## Calculated formation energy and effective electron mass, crystals of space group Pm

The table covers 17 crystals of space group Pm. Their formation energy and effective electron mass were not measured but calculated, using PBEsol as implemented in Quantum ESPRESSO.

```
crystal     formation energy (eV/atom)  electron mass (mₑ)
YAl4Ga3N8                        -1.08                0.25
Si3Ge2PbN8                       -0.40                0.43
Zn4TeSe2S                        -0.60                0.11
Ca12AsP3N4                       -1.15                0.43
Zn3HgSe4                         -0.53                0.05
CsRbGe2Cl6                       -1.38                1.17
Ga3AlN4                          -0.83                0.21
AlIn7AsP7                        -0.24                0.05
Ga6SbAsP4                        -0.31                0.08
ZnCd2Te3                         -0.37                0.06
KNaH2O2                          -1.32                0.48
KCuH2O2                          -0.93                0.62
CsRbGe2Br6                       -1.21                0.57
HfSi5N8                          -1.20                0.89
Al2GaB5N8                        -0.95                0.52
Cs2PNO6                          -1.61                1.04
Sc3Al3B2N8                       -1.25                0.46
```

- Where the formation energy was higher, the effective electron mass was mostly smaller.
- An example that did not follow was KCuH2O2 against Sc3Al3B2N8. The formation energy was -0.93 eV/atom for KCuH2O2 and -1.25 eV/atom for Sc3Al3B2N8, yet the effective electron mass of KCuH2O2 (0.62 mₑ) was larger than that of Sc3Al3B2N8 (0.46 mₑ).
- The 3 crystals that contain caesium had a mean formation energy of -1.40 eV/atom, the others one of -0.80 eV/atom.
- The highest formation energy in the table belonged to AlIn7AsP7 (-0.24 eV/atom), the lowest to Cs2PNO6 (-1.61 eV/atom).